The following table gathers 10 crystals of three elements, together with their band gaps as calculated at the evGW0@r2SCAN level in VASP. Before these calculations, all structures were relaxed with a different method, HSE06+D3. The column with the mean atomic mass is derived from the formula and does not come from the calculations.

```json
[
  {"crystal": "Al2TeSe", "structure": "P-6m2", "band gap (eV)": 2.1, "mean atomic mass (u)": 65.13},
  {"crystal": "ScNbF8", "structure": "Amm2", "band gap (eV)": 8.8, "mean atomic mass (u)": 28.98},
  {"crystal": "ZrSeS", "structure": "P2/m", "band gap (eV)": 1.3, "mean atomic mass (u)": 67.42},
  {"crystal": "NbGaF8", "structure": "Cmmm", "band gap (eV)": 8.5, "mean atomic mass (u)": 31.46},
  {"crystal": "Zr2Se3S", "structure": "P-3m1", "band gap (eV)": 1.3, "mean atomic mass (u)": 75.24},
  {"crystal": "NbAlF8", "structure": "Amm2", "band gap (eV)": 10.5, "mean atomic mass (u)": 27.19},
  {"crystal": "FeC5O5", "structure": "C2/c", "band gap (eV)": 6.8, "mean atomic mass (u)": 17.81},
  {"crystal": "Ga2TeSe", "structure": "P-6m2", "band gap (eV)": 1.4, "mean atomic mass (u)": 86.50},
  {"crystal": "AlIn2Se3", "structure": "P1", "band gap (eV)": 2.2, "mean atomic mass (u)": 82.26},
  {"crystal": "MoH3F3", "structure": "R3m", "band gap (eV)": 5.3, "mean atomic mass (u)": 22.28}
]
```

For the 3 crystals in the table that contain niobium, the band gap averages 9.3 eV. The other crystals have a mean band gap of 2.9 eV. As a rule, though not without exceptions, the crystals whose band gap is larger are those whose mean atomic mass is lower. You can see an exception in ScNbF8 and FeC5O5: ScNbF8 has the larger band gap of the two, 8.8 eV compared with 6.8 eV, and still its mean atomic mass (28.98 u) is higher than that of FeC5O5 (17.81 u).